# Data for crystals that contain germanium: minimum optical phonon frequency, longitudinal speed of sound, volume per atom and maximum zone-centre phonon frequency without LO shift

Listed here are the minimum optical phonon frequency, longitudinal speed of sound, volume per atom and maximum zone-centre phonon frequency without LO shift of 16 crystals that contain germanium, each value calculated with PET-MAD-S 1.6+D3(BJ) in UPET.

| crystal | structure | min. optical phonon at Γ (cm⁻¹) | longitudinal speed of sound (km/s) | volume per atom (Å³) | max. phonon at Γ, no LO shift (cm⁻¹) |
|---|---|---|---|---|---|
| Si2Ge2SnC | P3m1 | 70.36 | 5.8 | 19.188 | 749.2 |
| SrLi2HfGe2 | P-62m | 80.35 | 4.5 | 19.803 | 422.5 |
| Si4GeSnN8 | Pm | 91.94 | 8.5 | 11.504 | 1079.9 |
| ZnGeN2 | R-3m | 107.99 | 7.1 | 9.374 | 683.4 |
| Ru2SiGe | P2_1 | 117.30 | 5.2 | 13.488 | 403.1 |
| SiGeSn2O8 | Cmmm | 132.71 | 8.1 | 10.197 | 839.3 |
| Mg2GeSnN4 | Pc | 133.88 | 7.1 | 12.727 | 739.7 |
| Zn3Si2GeN6 | P31m | 151.24 | 7.7 | 10.662 | 1004.0 |
| SiGe5N8 | F-43m | 155.03 | 9.1 | 9.493 | 893.8 |
| SiGe5N8 | R-3m | 158.00 | 8.9 | 9.480 | 885.8 |
| Si4GePbN8 | F-43m | 167.47 | 8.5 | 9.427 | 1019.5 |
| MgGeN2 | P3m1 | 170.00 | 7.6 | 11.805 | 858.8 |
| HfPtGe | half-Heusler | 170.85 | 4.3 | 18.877 | 194.7 |
| Si3Ge3N8 | C2 | 182.87 | 9.4 | 10.262 | 938.7 |
| MgGeN2 | R-3m | 230.78 | 8.8 | 9.231 | 744.6 |
| TiSi4GeN8 | F-43m | 267.37 | 10.5 | 8.860 | 980.2 |

In this table the highest longitudinal speed of sound belongs to TiSi4GeN8, with 10.5 km/s, and the lowest longitudinal speed of sound to HfPtGe, with 4.3 km/s. In most pairs of crystals, the one with the larger volume per atom has the lower longitudinal speed of sound. I note Si4GeSnN8 and ZnGeN2 as one departure from the rule. The volume per atom of Si4GeSnN8 (11.504 Å³) is larger than that of ZnGeN2 (9.374 Å³), and still its longitudinal speed of sound, 8.5 km/s, is higher than 7.1 km/s.